# Computed minimum direct gaps for crystals that contain tin

This report covers 13 crystals that contain tin. Their minimum direct gaps were obtained from LDA calculations carried out in GPAW 26.7.0 and are given in the following table. Before the present calculations, rev-vdW-DF2 had been used to relax the crystal structures. It should be stated that the mean atomic mass follows from the formula alone and is not a calculated quantity.

| crystal | structure | mean atomic mass (u) | minimum direct gap (eV) |
|---|---|---|---|
| Sn2Pb2Te3Se | Pm | 139.2 | 0.473 |
| SnPbSeS | P3m1 | 109.2 | 0.564 |
| PtSn3Se8 | C2/m | 98.6 | 0.678 |
| ZrPtSnSe6 | R3 | 97.6 | 0.717 |
| Ge5Sn3TeSe7 | Pm | 87.5 | 0.520 |
| Ge7SnSe6S2 | Pm | 72.8 | 0.801 |
| Sn2SeS3 | P3m1 | 68.8 | 0.890 |
| SnO | Cmce | 67.4 | 1.591 |
| SnO | Pmn2_1 | 67.4 | 1.989 |
| Sn2S3 | Pnma | 66.7 | 0.492 |
| Sn2H2Se | C2/m | 63.7 | 0.875 |
| Sn3SO6 | Cmcm | 48.4 | 2.503 |
| ZnSn2F6 | Immm | 46.3 | 3.127 |

The largest minimum direct gap in the table belongs to ZnSn2F6 (3.127 eV), the smallest to Sn2Pb2Te3Se (0.473 eV). On the whole, mean atomic mass and minimum direct gap move in opposite directions across the table, although individual crystals depart from this.

The comparison of ZrPtSnSe6 with Sn2S3 runs against this tendency. Although the mean atomic mass of ZrPtSnSe6 is higher, at 97.6 u compared with 66.7 u, its minimum direct gap of 0.717 eV is larger than the 0.492 eV of Sn2S3. Another exception concerns SnO (Pmn2_1) and Sn2H2Se. With a mean atomic mass of 67.4 u, SnO (Pmn2_1) exceeds Sn2H2Se (63.7 u) in this respect, but its minimum direct gap (1.989 eV) is larger than that of Sn2H2Se (0.875 eV). Taking separately the 8 crystals that contain selenium, one obtains a mean minimum direct gap of 0.690 eV. The other crystals give a mean of 1.940 eV.